I calculated the density of states near the Fermi level, mean nearest-neighbour distance and Fermi velocity of 8 crystals that contain scandium with HSE06 in the unnamed plane-wave code, and the results are in the table below. Unlike the other columns, the mean atomic mass was not calculated but taken from the formula.

| crystal | structure | DOS within 0.2 eV of the Fermi level (states/eV per atom) | mean atomic mass (u) | mean nearest-neighbour distance (Å) | mean Fermi velocity (×10⁵ m/s) |
|---|---|---|---|---|---|
| MgScAg2 | Heusler | 0.550 | 71.25 | 2.9236 | 6.5 |
| Sc2AsTe | R-3m | 0.374 | 73.11 | 2.7671 | 5.8 |
| ScCu3 | I4/mmm | 0.319 | 58.90 | 2.7123 | 6.7 |
| MgScZn2 | Heusler | 0.305 | 50.01 | 2.8545 | 8.6 |
| ScInCu2 | Heusler | 0.281 | 71.72 | 2.7744 | 7.6 |
| ScTiN2 | R-3m | 0.248 | 30.21 | 2.1456 | 7.2 |
| ScZrN2 | R-3m | 0.205 | 41.05 | 2.2610 | 9.2 |
| ScHfN2 | R-3m | 0.191 | 62.87 | 2.2458 | 9.8 |

On the whole, the Fermi velocity tends to be lower where the density of states near the Fermi level is higher. MgScZn2 and ScTiN2 go against this. The density of states near the Fermi level of MgScZn2 is higher (0.305 states/eV per atom against 0.248 states/eV per atom), but its Fermi velocity is higher than that of ScTiN2 (8.6 ×10⁵ m/s against 7.2 ×10⁵ m/s).